**Formation energy, elastic constant C12, elastic constant C11 and shear modulus of crystals of two elements**

This table contains 6 crystals of two elements. Their formation energy, elastic constant C12, elastic constant C11 and shear modulus were not taken from experiment but calculated with PBEsol in GPAW.

| crystal | formation energy (eV/atom) | C12 (GPa) | C11 (GPa) | shear modulus (GPa) |
|---|---|---|---|---|
| NiW (P4/mmm) | 0.05 | 138.9 | 521 | 116.9 |
| NiS (rock salt) | -0.32 | 82.4 | 314 | 53.9 |
| YP (rock salt) | -1.70 | 27.1 | 223 | 62.1 |
| LuTe (rock salt) | -1.10 | 14.6 | 193 | 21.1 |
| YAl3 (Cu3Au type) | -0.45 | 39.8 | 165 | 65.5 |
| Li3Ge (Fm-3m) | -0.33 | 28.0 | 47 | 24.6 |

A tendency is seen for the formation energy to be higher where the elastic constant C12 is higher. An exception to this tendency is YP: its elastic constant C12 is higher than that of LuTe (27.1 GPa against 14.6 GPa), yet its formation energy is lower (-1.70 eV/atom against -1.10 eV/atom).